# Results for crystals of space group Imm2: minimum direct gap, volume per atom and formation energy

Calculated values of minimum direct gap, volume per atom and formation energy are given below for 8 crystals of space group Imm2. All were obtained with LDA in CP2K 2026.2.

| crystal | minimum direct gap (eV) | volume per atom (Å³) | formation energy (eV/atom) |
|---|---|---|---|
| Sc3AlN4 | 1.72 | 12.1 | -2.0357 |
| MgCd2S3 | 1.50 | 23.7 | -0.9256 |
| Zn3Se2S | 1.41 | 20.7 | -0.7665 |
| AlIn2AsP2 | 0.98 | 23.9 | -0.3367 |
| AlGa2As3 | 0.93 | 22.3 | -0.3835 |
| Al3SbP2 | 0.66 | 22.5 | -0.4519 |
| AlGaInAs3 | 0.47 | 23.9 | -0.3302 |
| In5AsP4 | 0.28 | 25.4 | -0.2158 |

For In5AsP4, a volume per atom of 25.4 Å³ is obtained, the largest in the table. The smallest, 12.1 Å³, is obtained for Sc3AlN4. The volume per atom and the formation energy tend to rise together, with a larger volume per atom usually accompanied by a higher formation energy. One departure from this is found for MgCd2S3 compared with AlGa2As3. The volume per atom is larger for MgCd2S3 (23.7 Å³ against 22.3 Å³), but the formation energy is lower (-0.9256 eV/atom against -0.3835 eV/atom). Averaged over the 3 crystals that contain indium, the volume per atom is 24.4 Å³. For the remaining crystals the average is 20.3 Å³.